For this sheet I ran PBE calculations in VASP on 7 crystals that contain silicon. The table gives the resulting net spin moment per atom and mean nearest-neighbour distance.

| crystal | net moment per atom (μB) | mean nearest-neighbour distance (Å) |
|---|---|---|
| Hf2CoNi3Si4 (C222) | 0.095 | 2.38 |
| Pd3Ru3Si2Ge (P-6) | 0.111 | 2.46 |
| PdRu4Si (P-6m2) | 0.287 | 2.52 |
| VCo2NiSi2 (Pmc2_1) | 0.318 | 2.30 |
| Cr3FeSi4 (R3) | 0.347 | 2.31 |
| CrSi2 (fluorite) | 0.878 | 2.46 |
| Mn4RhIr3Si4 (Pm) | 1.166 | 2.44 |

I find the largest net spin moment per atom for Mn4RhIr3Si4 (1.166 μB) and the smallest for Hf2CoNi3Si4 (0.095 μB). The mean nearest-neighbour distance and the net spin moment per atom do not appear to be related in any clear way here.